For 6 crystals that contain zinc, we calculated the band gaps. The calculations used HSE06+SOC and were carried out in the unnamed code. The crystal structures were relaxed beforehand with PBE. No calculation was needed for the mean atomic mass. The chemical formula fixes it.

| crystal | structure | band gap (eV) | mean atomic mass (u) |
|---|---|---|---|
| ZnF2 | fluorite | 5.604 | 34 |
| ZnS | zinc blende | 3.207 | 49 |
| MgZnSe2 | P3m1 | 2.485 | 62 |
| ZnO | zinc blende | 2.299 | 41 |
| ZnSe | zinc blende | 2.127 | 72 |
| ZnTe | zinc blende | 1.798 | 96 |

There is a clear tendency here. The band gap is usually smaller when the mean atomic mass is higher. ZnS and ZnO go against this tendency. ZnS has the higher mean atomic mass, 49 u against 41 u. Yet its band gap is larger, 3.207 eV against 2.299 eV. The band gap spans a range from 1.798 eV for ZnTe to 5.604 eV for ZnF2.